This report covers 10 crystals that contain copper. Their density and volume per atom were obtained from PET-OMat-S calculations carried out with UPET.

```
crystal,density (g/cm³),volume per atom (Å³)
Ni3Cu (Cmmm),9.08,10.96
MgTiCu2O4 (P-6m2),4.74,11.53
Cu2GeO4 (I-42m),5.05,12.38
Cu3Pt (R-3m),12.30,13.02
CoCu2Sn (Pmmn),9.20,13.75
CoCuPdSn (Pmm2),9.80,14.73
Li3Cu (Cu3Au type),2.33,15.04
InCuPd2 (I4/mmm),10.36,15.68
Cr2CuS4 (P2/m),4.23,16.61
CuBiTeSe (Pmc2_1),6.94,28.66
```

- Among these crystals, Ni3Cu has the smallest volume per atom, 10.96 Å³, while CuBiTeSe has the largest volume per atom, 28.66 Å³.
- Knowing the volume per atom of a crystal in this table tells you little about its density.
- Density is the mean atomic mass per atom divided by the volume per atom. Taking the mass in u and the volume in Å³, the factor 1.6605 gives the value in g/cm³.